The table lists 8 antimony-doped crystals with their maximum gap near the Fermi level and maximum atomic spin moment. Every value comes from my PBE calculations in SIESTA. The atomic positions and cells were taken from a prior PBEsol relaxation.

| crystal | crystal structure | defect | max. gap near the Fermi level (eV) | max. spin moment of an atom (μB) |
|---|---|---|---|---|
| MgTe | wurtzite | Sb-doped, cell of 36 atoms | 2.2 | 0.48 |
| SiO2 | Fddd | Sb-doped, cell of 36 atoms | 3.6 | 0.35 |
| Na2GeO3 | Cmc2_1 | Sb-doped, cell of 36 atoms | 1.8 | 0.25 |
| Ga2CdS4 | I-4 | Sb-doped, cell of 35 atoms | 1.2 | 0.51 |
| Si3N4 | P31c | Sb-doped, cell of 28 atoms | 1.6 | 0.30 |
| Si3GeO8 | C2 | Sb-doped, cell of 24 atoms | 2.7 | 0.33 |
| CdTe | zinc blende | Sb-doped, cell of 32 atoms | 0.9 | 0.34 |
| GeSe2 | Fdd2 | Sb-doped, cell of 36 atoms | 0.6 | 0.27 |

- I get the largest maximum gap near the Fermi level for Sb-doped SiO2 (3.6 eV) and the smallest maximum gap near the Fermi level for Sb-doped GeSe2 (0.6 eV).
- There is no pattern I can make out linking maximum gap near the Fermi level to maximum atomic spin moment for these crystals.
- The 3 crystals that contain oxygen have a mean maximum gap near the Fermi level of 2.7 eV. For the others it is 1.3 eV.